The following table brings together 14 crystals of space group P4/mmm, with minimum optical phonon frequency and elastic constant C44 for each, as calculated with PET-OMAD-S in the program UPET 0.3.1.

```
crystal    min. optical phonon at Γ (cm⁻¹)  C44 (GPa)
V2SiC                               −161.0         66
Al4CuRh                              101.3         50
Hf3TiN4                              100.5        115
HgSnTeSe                             −29.8         15
YScIn2N4                              96.6        105
TiTa3C4                              102.8        124
ZnSnSe2                              −53.3         18
TiTaVAl5                             139.4         96
Zr4AgAu                               58.5         65
TaNbAg2                               89.6         85
VWSi2Ge2                             153.4        153
ZrHfN2                               172.0        106
GaInS2                                62.1         21
LuBi2ClO4                             75.0         23
```

At one end of the range stands ZrHfN2, whose minimum optical phonon frequency of 172.0 cm⁻¹ is the highest here. At the other end is V2SiC, with −161.0 cm⁻¹. Broadly speaking, a higher elastic constant C44 goes hand in hand with a higher minimum optical phonon frequency in this table. The trend does not always hold. V2SiC has a higher elastic constant C44 than GaInS2 (66 GPa against 21 GPa), yet its minimum optical phonon frequency is lower: −161.0 cm⁻¹ compared with 62.1 cm⁻¹. A second exception involves Hf3TiN4 and TiTaVAl5: Hf3TiN4 has the higher elastic constant C44, 115 GPa against 96 GPa, yet its minimum optical phonon frequency is lower, at 100.5 cm⁻¹ compared with 139.4 cm⁻¹ for TiTaVAl5. V2SiC and Zr4AgAu are almost identical in elastic constant C44, at 66 GPa and 65 GPa, yet their minimum optical phonon frequency differs clearly: −161.0 cm⁻¹ against 58.5 cm⁻¹. Wherever the phonon frequencies in the table drop below zero, the negative value marks an imaginary frequency, so the structure in this form is not a stable one.